### Data brief: formation energy and mean nearest-neighbour distance of crystals of three elements

Below are formation energy and mean nearest-neighbour distance of 14 crystals of three elements. None of the values is measured. They were computed in SevenNet with SevenNet-l3i5.

| crystal | formation energy (eV/atom) | mean nearest-neighbour distance (Å) |
|---|---|---|
| AuHgSn8 (C222) | −0.005 | 2.9211 |
| In8CdAu (C222) | −0.065 | 2.9034 |
| ZrAlGa2 (Heusler) | −0.199 | 2.8635 |
| NaAgSe (P4/mmm) | −0.562 | 2.8538 |
| Nb2WMo3 (Cmm2) | −0.082 | 2.7504 |
| MnFe2Ni9 (P-3m1) | −0.094 | 2.4743 |
| V6NiGe (Pm-3) | −0.243 | 2.4074 |
| HfCo2Si2 (I4/mmm) | −0.786 | 2.3681 |
| ZrNb3C4 (R-3m) | −0.628 | 2.2685 |
| Ca4PtO6 (R-3c) | −2.328 | 2.1840 |
| CaTiN2 (P-6m2) | −0.886 | 2.1839 |
| HfCrN2 (P-3m1) | −0.778 | 2.1703 |
| NaMgF3 (Pnma) | −3.278 | 2.0712 |
| TiSn3O8 (C222) | −1.925 | 2.0226 |

AuHgSn8 has the largest mean nearest-neighbour distance in the table: 2.9211 Å. TiSn3O8 has the smallest: 2.0226 Å. The trend is positive. A larger mean nearest-neighbour distance usually comes with a higher formation energy. Compare ZrAlGa2 with Nb2WMo3. The mean nearest-neighbour distance of ZrAlGa2 is larger, at 2.8635 Å against 2.7504 Å. The formation energy of ZrAlGa2 is lower, at −0.199 eV/atom against −0.082 eV/atom. This breaks the trend. The tendency also breaks for NaAgSe and MnFe2Ni9. NaAgSe leads in mean nearest-neighbour distance with 2.8538 Å to 2.4743 Å. Its formation energy of −0.562 eV/atom is nonetheless lower than the −0.094 eV/atom found for MnFe2Ni9. Ca4PtO6 and CaTiN2 have nearly the same mean nearest-neighbour distance: 2.1840 Å and 2.1839 Å. Their formation energies differ clearly: −2.328 eV/atom and −0.886 eV/atom.